## Computed formation energy, transverse speed of sound and mean nearest-neighbour distance of crystals of two elements

This table covers 11 crystals of two elements. For each crystal it gives formation energy, transverse speed of sound and mean nearest-neighbour distance, as calculated with PBE in SIESTA.

```
crystal,formation energy (eV/atom),transverse speed of sound (km/s),mean nearest-neighbour distance (Å)
Li5Mg3 (Cmmm),-0.05,3.11,2.949
TaNb (CsCl type),0.00,1.99,2.873
Ta3Nb (Fm-3m),0.01,2.01,2.872
NbV (CsCl type),0.05,1.81,2.748
GaSb (zinc blende),-0.17,2.34,2.707
AlPd (CsCl type),-0.84,2.57,2.662
WP (WC type),-0.39,3.40,2.474
LaH2 (fluorite),-0.70,2.59,2.452
Na2O (antifluorite),-1.26,3.57,2.437
HfN (rock salt),-1.90,3.38,2.274
NbO2 (P4_2/mnm),-2.55,4.04,2.033
```

The transverse speed of sound is highest for NbO2 (4.04 km/s). It is lowest for NbV (1.81 km/s). Where the transverse speed of sound is higher, the formation energy is usually lower.

Compare Li5Mg3 with AlPd. The transverse speed of sound of Li5Mg3 is higher: 3.11 km/s against 2.57 km/s. The formation energy of Li5Mg3 is higher: -0.05 eV/atom against -0.84 eV/atom. The crystals WP and HfN have nearly the same transverse speed of sound, 3.40 km/s and 3.38 km/s. Their formation energy differs clearly, with -0.39 eV/atom for WP and -1.90 eV/atom for HfN.